Calculated net spin moment per atom and volume per atom of crystals of space group P4/nmm

For 11 crystals of space group P4/nmm, the net spin moment per atom and volume per atom were calculated with PBEsol, using VASP 6.6.1, and are summarised in the table.

```
crystal	net moment per atom (μB)	volume per atom (Å³)
AlFe2Co4Si	1.3	10.9
NdIO	1.0	24.3
CoAg	0.8	13.6
PrBrO	0.7	20.6
Sr2FeClO3	0.6	15.4
LaMnSi	0.6	19.7
CaCeSbO	0.2	22.8
CeZnSbO	0.2	19.6
CeRuSi	0.1	19.2
LiMnSb2	0.0	21.1
MnZnAs	0.0	16.4
```

For the crystals listed, the net spin moment per atom shows no clear dependence on the volume per atom. Averaged over the 5 crystals that contain oxygen, the volume per atom is 20.5 Å³. For the remaining crystals the average is 16.8 Å³.

Some of the crystals considered exist only on paper. Calculations of this kind do not settle whether all of them can be made.